### Values of defect formation energy and density of states near the Fermi level in point defects in crystals that contain carbon

For 13 point defects in crystals that contain carbon, the defect formation energy and density of states near the Fermi level were calculated with r2SCAN in VASP 6.6.1 and are given below.

\begin{tabular}{lrrrr}
\hline
crystal & crystal structure & defect & defect formation energy (eV) & DOS within 0.4 eV of the Fermi level (states/eV per atom) \\
\hline
ZrHf4C5 & C2/m & Hf vacancy (site 2 of 2), cell of 29 atoms & 9.9 & 0.28 \\
HfTaC2 & R-3m & Ta vacancy, cell of 27 atoms & 6.0 & 0.20 \\
Nb2WSi3C6 & P3m1 & Si vacancy (site 1 of 3), cell of 47 atoms & 5.7 & 0.30 \\
Hf4CN2 & I-4m2 & Hf vacancy (5-fold site), cell of 34 atoms & 4.4 & 0.42 \\
HfC & rock salt & C interstitial, cell of 33 atoms & 4.2 & 0.14 \\
ZrTiCN & P4/mmm & Ti vacancy, cell of 31 atoms & 4.2 & 0.22 \\
Ge2PbC3 & P3m1 & Ge vacancy (site 2 of 2), cell of 23 atoms & 3.9 & 0.27 \\
Zr5C3N2 & R-3m & N vacancy, cell of 39 atoms & 3.6 & 0.21 \\
Si3C & R-3m & Si vacancy (next to 3 C), cell of 31 atoms & 3.5 & 0.18 \\
Hf4CN3 & R-3m & Hf vacancy (next to 6 N), cell of 31 atoms & 2.1 & 0.22 \\
TiC & P6\_3/mmc & C vacancy, cell of 31 atoms & 2.0 & 0.20 \\
Ti4CN3 & Cmmm & O interstitial, cell of 33 atoms & 1.8 & 0.33 \\
HfTaNbC3 & I4mm & O interstitial, cell of 31 atoms & 1.3 & 0.26 \\
\hline
\end{tabular}

Sorting by density of states near the Fermi level leaves the defect formation energy without a recognizable pattern.

Charge state: neutral. Reservoir for exchanged atoms: the pure elements.